### Computed volume per atom and density across crystals of two elements

For 9 crystals of two elements, the volume per atom and density were calculated with LDA using CP2K, and the results are given below. Mean atomic masses are taken from the formulas, while all other values are calculated.

| crystal | structure | volume per atom (Å³) | density (g/cm³) | mean atomic mass (u) |
|---|---|---|---|---|
| MgO2 | Pa-3 | 9.3 | 3.4 | 18.8 |
| TiSi | Amm2 | 13.8 | 4.6 | 38.0 |
| TiSe | P4/nmm | 22.1 | 4.8 | 63.4 |
| CuF2 | P2_1/c | 10.7 | 5.3 | 33.8 |
| SnS | Cmcm | 22.5 | 5.6 | 75.4 |
| TiNb | Cmmm | 16.5 | 7.1 | 70.4 |
| CuTe | Pmmn | 21.3 | 7.4 | 95.6 |
| PbF2 | fluorite | 17.4 | 7.8 | 81.7 |
| PbO | P4/nmm | 19.1 | 9.7 | 111.6 |

Of all entries, SnS has the largest volume per atom, 22.5 Å³, and MgO2 the smallest, 9.3 Å³. Crystals with a higher mean atomic mass mostly have a larger volume per atom as well, though not without exception. Against this tendency, PbF2 combines a higher mean atomic mass than TiSe (81.7 u against 63.4 u) with a volume per atom that is smaller (17.4 Å³ against 22.1 Å³). Likewise, PbO has a higher mean atomic mass than SnS, with 111.6 u against 75.4 u, and yet the volume per atom of PbO, at 19.1 Å³, is smaller than the value of 22.5 Å³ for SnS.